For 18 crystals that contain copper, Fermi velocity, density and density of states near the Fermi level were computed at the PBE level using CP2K 2026.2 and are summarized in the table. These calculations do not establish whether all of these crystals can be synthesised. Some are known only as computed structures.

```
crystal                mean Fermi velocity (×10⁵ m/s)  density (g/cm³)  DOS within 0.2 eV of the Fermi level (states/eV per atom)
Cu2Ir (I4/mmm)                                  3.655             13.6                                                      0.913
CuAu (Amm2)                                    11.287             13.6                                                      0.266
NiCuAgPt (Pmmm)                                 3.762             12.6                                                      0.746
InCuAgPt (Pmmm)                                 7.017             12.0                                                      0.398
AlNiCuW (P4mm)                                  4.372             10.5                                                      0.528
CuRu (P4/mmm)                                   3.565             10.3                                                      1.474
AlCuIr (half-Heusler)                           4.781             10.1                                                      0.472
NiCuRu (I4mm)                                   2.765              9.9                                                      1.269
CuMo (R-3m)                                     5.784              9.3                                                      0.744
NiCu2Sn (Heusler)                               7.013              8.8                                                      0.465
CdCu2 (I4/mmm)                                 10.900              8.8                                                      0.298
NiCuSb2 (P-3m1)                                 6.772              7.9                                                      0.413
GaCuTe2 (R-3m)                                  6.480              6.8                                                      0.644
Al2CoCu (P2/m)                                  4.095              5.7                                                      0.578
AlNiCu (Pmmm)                                   6.118              5.7                                                      0.438
CuInS2 (C2/m)                                   3.744              5.5                                                      0.305
CuS (rock salt)                                 7.535              5.4                                                      0.534
CuClF (half-Heusler)                            0.810              4.4                                                      1.407
```

Fermi velocity varies independently of density across the listed crystals, as far as the table shows.